Calculated outward shift of the neighbours, maximum gap near the Fermi level and maximum shift of a host atom for point defects in crystals that contain selenium

PBE calculations in VASP gave the outward shift of the neighbours, maximum gap near the Fermi level and maximum shift of a host atom listed here for 21 point defects in crystals that contain selenium.

```
crystal       crystal structure                                                       defect  mean outward shift of neighbours (Å)  max. gap near the Fermi level (eV)  max. shift of a host atom (Å)
BiSbTe2Se                     –           Sb vacancy (next to 6 Te), sheet, cell of 19 atoms                                  −0.5                                 0.4                            2.4
RbKPt4Se6                   R3m                   Pt vacancy (6-fold site), cell of 23 atoms                                   0.2                                 0.8                            0.9
MgH2SeO5                   C2/c                          Se-on-Mg antisite, cell of 36 atoms                                   0.3                                 1.6                            0.9
Cd5Te3Se2                    Cm            Cd-on-Te antisite (site 3 of 3), cell of 30 atoms                                   0.0                                 0.5                            0.9
Zn6SeS5                      Cm                    S vacancy (site 4 of 5), cell of 23 atoms                                  −0.2                                 1.5                            0.8
MgZnSeS                    P3m1                                  S vacancy, cell of 35 atoms                                   0.0                                 1.6                            0.7
Bi2Sb2Te3Se3                  –  Se vacancy (next to 3 Bi and 3 Sb), sheet, cell of 19 atoms                                   0.0                                 0.5                            0.6
ZnCdSeS                    P3m1         Se vacancy (next to 3 Cd and 1 Zn), cell of 31 atoms                                  −0.3                                 1.1                            0.6
ZnCd3Se4                   P3m1            Cd-on-Se antisite (site 4 of 4), cell of 32 atoms                                   0.2                                 1.0                            0.5
Cd3SeS2                    P3m1                                 Se vacancy, cell of 23 atoms                                  −0.2                                 1.0                            0.5
Bi2Se3O10                  C2/c                    O vacancy (site 2 of 5), cell of 29 atoms                                  −0.3                                 3.2                            0.4
Cd2SeSO8                     Pm                    O vacancy (site 2 of 6), cell of 23 atoms                                  −0.2                                 2.4                            0.4
Sn2SeS3                    Ima2                    S vacancy (site 2 of 2), cell of 23 atoms                                   0.1                                 0.4                            0.4
Sb2TeSe2                      –  Sb vacancy (next to 3 Se and 3 Te), sheet, cell of 34 atoms                                   0.0                                 0.8                            0.2
AlInSe3                     R3c                                 Al vacancy, cell of 29 atoms                                   0.1                                 0.3                            0.2
Sb6Te8Se                     Cm                   Sb vacancy (site 1 of 6), cell of 29 atoms                                   0.0                                 0.5                            0.2
NaBiTeSe                    R3m                          Bi-on-Te antisite, cell of 28 atoms                                   0.0                                 0.9                            0.2
MgCd3SeS3                   R3m   Se-on-S antisite (next to 1 Cd and 3 Mg), cell of 32 atoms                                   0.1                                 1.0                            0.1
Zn2SeS                      R3m                           Se-on-S antisite, cell of 28 atoms                                   0.1                                 1.4                            0.1
Cd7Se2S5                    R3m             Se-on-S antisite (site 1 of 5), cell of 42 atoms                                   0.1                                 0.6                            0.1
TiSn3Se2S6                   Cm            S-on-Se antisite (next to 3 Sn), cell of 24 atoms                                   0.0                                 0.3                            0.0
```

The 3 crystals that contain oxygen have a mean maximum gap near the Fermi level of 2.4 eV, the others one of 0.8 eV. In this table, maximum shift of a host atom and maximum gap near the Fermi level show no clear relation.